Each row of the table is one of 19 crystals of space group Pm-3m. The columns hold bulk modulus, volume per atom and density. These were obtained from calculations with PBEsol in VASP.

```
crystal   bulk modulus (GPa)  volume per atom (Å³)  density (g/cm³)
Cs3RbI4                   10                 54.32             3.79
CsRb3I4                   11                 50.71             3.67
Pb4Te3S                   48                 31.68             8.15
Ca3SnSe                   38                 31.38             3.36
Li3TlTe3                  31                 29.77             4.84
Sr3CaSe4                  47                 28.82             4.46
Lu4Sb3P                   75                 25.42             8.95
Ag3SbTe4                  69                 25.31             7.84
Sr3SiO                    53                 24.93             4.09
Na4Br3F                   24                 23.56             3.09
Zn4Te3Se                  68                 21.68             6.93
Lu3InC                    94                 21.03            10.29
Mg3PbB                    54                 19.86             4.86
Sc4SbP3                   93                 19.80             4.14
Sc4As3P                   95                 19.44             4.65
Li8SeS3                   40                 15.66             2.04
HfNb3N4                  324                 10.69             9.96
ZrV3C4                   285                  9.80             6.19
Ti3VC4                   281                  9.58             5.25
```

- The bulk modulus ranges from 10 GPa for Cs3RbI4 to 324 GPa for HfNb3N4.
- The bulk modulus and the volume per atom mostly move in opposite directions. Where the bulk modulus is higher, the volume per atom is usually smaller.
- Lu4Sb3P and Li8SeS3 are an example of an exception. Although the bulk modulus of Lu4Sb3P is higher, at 75 GPa against 40 GPa, its volume per atom is larger, at 25.42 Å³ against 15.66 Å³.
- Of the crystals in the table, 3 contain carbon. Their mean bulk modulus is 220 GPa. For the rest the mean is 68 GPa.